## Results for point defects in crystals that contain chromium: maximum atomic spin moment and gap between filled and empty levels

Calculated values of maximum atomic spin moment and gap between filled and empty levels follow for 11 point defects in crystals that contain chromium. Method: LDA. Program: CP2K 2026.2. The input structures had already been relaxed using PBEsol.

| crystal | crystal structure | defect | max. spin moment of an atom (μB) | gap between filled and empty levels (eV) |
|---|---|---|---|---|
| Rb3Cr2Cl9 | P6_3/mmc | Cr interstitial, cell of 29 atoms | 4.14 | 0.00 |
| CrH12IN4Cl2 | C2/m | Cl vacancy, cell of 39 atoms | 4.01 | 0.62 |
| MgCr2O4 | I4_1/amd | Cr-on-Mg antisite, cell of 28 atoms | 3.59 | 0.00 |
| CrClO | – | Cl vacancy, sheet, cell of 23 atoms | 3.48 | 0.49 |
| CrCuS2 | R3m | Cr-on-Cu antisite, cell of 28 atoms | 3.40 | 0.06 |
| Cr2CdSe4 | spinel | Cd-on-Cr antisite, cell of 28 atoms | 3.27 | 0.00 |
| NaCrS2 | R-3m | Co-doped, cell of 28 atoms | 3.19 | 0.85 |
| Cr2O3 | R-3c | H interstitial, cell of 41 atoms | 3.14 | 0.22 |
| NaCrSe2 | R-3m | Cr vacancy, cell of 27 atoms | 3.09 | 0.00 |
| CrAgS2 | R3m | Ag vacancy, cell of 27 atoms | 3.05 | 0.00 |
| LaCrO3 | R-3c | Ga-doped, cell of 40 atoms | 2.75 | 1.28 |

There is no clear trend between the maximum atomic spin moment and the gap between filled and empty levels here. The maximum atomic spin moment of Co-doped NaCrS2 is 3.19 μB, close to the 3.14 μB of the H interstitial in Cr2O3. The gap between filled and empty levels is not close: 0.85 eV for Co-doped NaCrS2, 0.22 eV for the H interstitial in Cr2O3.